## Results for crystals that contain antimony: density of states near the Fermi level and mean nearest-neighbour distance

Calculated with r2SCAN in VASP, the density of states near the Fermi level and mean nearest-neighbour distance of 10 crystals that contain antimony are collected in the table below.

| crystal | structure | DOS within 0.2 eV of the Fermi level (states/eV per atom) | mean nearest-neighbour distance (Å) |
|---|---|---|---|
| VSbC2 | P6_3mc | 0.55 | 2.04 |
| AlInSbN | R3m | 0.17 | 2.16 |
| Cu3Sb2P4 | P-43m | 0.51 | 2.49 |
| V3Sb | Pm-3n | 0.53 | 2.53 |
| AlIn3Sb3N | P3m1 | 0.14 | 2.54 |
| SrZrNi2Sb2 | R3m | 0.18 | 2.62 |
| InCu2Au2Sb | I4mm | 0.29 | 2.70 |
| Ti2CuSb3 | P-4m2 | 0.70 | 2.78 |
| NaAu4Sb2 | R-3m | 0.25 | 2.82 |
| PbSb | P6/mmm | 0.55 | 3.21 |

Density of states near the Fermi level shows no clear dependence on mean nearest-neighbour distance here. Mean nearest-neighbour distance ranges from 2.04 Å for VSbC2 to 3.21 Å for PbSb.